Here you find 15 crystals of space group Fmm2, each with its maximum zone-centre phonon frequency without LO shift, mean nearest-neighbour distance and minimum optical phonon frequency. These numbers come from SevenNet-l3i5 calculations run in SevenNet 0.13.0.

```
crystal,"max. phonon at Γ, no LO shift (cm⁻¹)",mean nearest-neighbour distance (Å),min. optical phonon at Γ (cm⁻¹)
TiVMn2B2,741.56,2.225,-150.32
Al4P2TeSe,419.78,2.447,-115.34
Li2Hg2Sn2Sb3As,222.02,2.785,-38.35
Au12Pb3Sb,143.30,2.856,16.85
Si3CO8,1304.78,1.511,-165.43
Si3Sn,432.82,2.432,134.66
Ag3W4,210.80,2.734,-48.60
FePd3B2,398.70,2.265,-163.80
Ga2In2Te3Se,227.35,2.770,-25.16
K2Sr8Si3S5,396.19,2.836,26.64
CdCu2SiSe2S2,442.20,2.297,48.98
Li2Au2Sn2Sb3As,240.76,2.685,13.64
ZnAu2GeSe2S2,282.03,2.408,-40.84
W3Si5Ge,464.94,2.626,67.45
ZnAg2GeSe2S2,310.47,2.401,39.49
```

The mean nearest-neighbour distance is largest for Au12Pb3Sb (2.856 Å) and smallest for Si3CO8 (1.511 Å). The maximum zone-centre phonon frequency without LO shift and the mean nearest-neighbour distance tend to move in opposite directions: where the maximum zone-centre phonon frequency without LO shift is higher, the mean nearest-neighbour distance is usually smaller. This does not hold for W3Si5Ge and FePd3B2. The maximum zone-centre phonon frequency without LO shift of W3Si5Ge is higher (464.94 cm⁻¹ against 398.70 cm⁻¹), but its mean nearest-neighbour distance of 2.626 Å is larger than the 2.265 Å of FePd3B2. The tendency also breaks down for Al4P2TeSe and ZnAg2GeSe2S2. Although Al4P2TeSe has a higher maximum zone-centre phonon frequency without LO shift than ZnAg2GeSe2S2, 419.78 cm⁻¹ versus 310.47 cm⁻¹, its mean nearest-neighbour distance of 2.447 Å is larger than the 2.401 Å of ZnAg2GeSe2S2. The maximum zone-centre phonon frequency without LO shift is almost equal for FePd3B2 (398.70 cm⁻¹) and K2Sr8Si3S5 (396.19 cm⁻¹). Their mean nearest-neighbour distance differs clearly, with 2.265 Å against 2.836 Å. Look for negative entries among the phonon frequencies. Each one marks an imaginary frequency, which means the structure would not stay in this form.